Films that contain oxygen: mean nearest-neighbour distance and electron affinity

Below are the mean nearest-neighbour distance and electron affinity of 19 films that contain oxygen. All values come from PBEsol calculations run in VASP.

```
crystal          crystal structure    film  mean nearest-neighbour distance (Å)  electron affinity (eV)
Y2O3(0001)                    R-3c  14.9 Å                                2.179                    1.09
MgO(001)                 rock salt  16.8 Å                                2.100                    1.52
SrZrO3(100)                   Pnma   5.8 Å                                2.079                    1.72
MgBeO2(11-20)                 P3m1  10.5 Å                                1.680                    1.77
Na2SO4(001)                   Fddd  15.4 Å                                1.729                    2.11
LiAlO2(001)               P4_12_12  14.1 Å                                1.779                    2.47
ZrO2(110)                 I4_1/amd   7.1 Å                                1.995                    2.65
CaSc2ZrO6(010)              P2_1/c  10.3 Å                                2.025                    3.44
MgZnO2(11-20)                 P3m1   8.2 Å                                1.925                    3.65
CO2(0001)                   P3_121   4.6 Å                                1.293                    3.86
HfTeO(11-20)                  P3m1   5.3 Å                                2.225                    4.23
TaVCdO6(010)                    Cm   7.4 Å                                1.827                    4.42
AlInCdO4(11-20)                R3m   8.3 Å                                1.969                    4.71
TiO2(001)                 I4_1/amd  11.9 Å                                1.929                    4.83
HfTiO4(010)                     Pc  14.2 Å                                1.903                    4.86
GaAgO2(11-20)                 P3m1   4.7 Å                                1.917                    5.05
SrGeTeO6(11-20)               P312  10.2 Å                                1.933                    5.18
HfSnO4(110)                 I4_1md   4.8 Å                                1.971                    5.47
SrBi2O6(11-20)               P-31m   5.6 Å                                2.085                    6.22
```

Of all the crystals listed, SrBi2O6(11-20) has the largest electron affinity at 6.22 eV, while Y2O3(0001) has the smallest at 1.09 eV. Comparing the electron affinity with the mean nearest-neighbour distance across the table shows no clear pattern. On average, the electron affinity is 2.31 eV for the 3 crystals that contain magnesium and 3.89 eV for all others.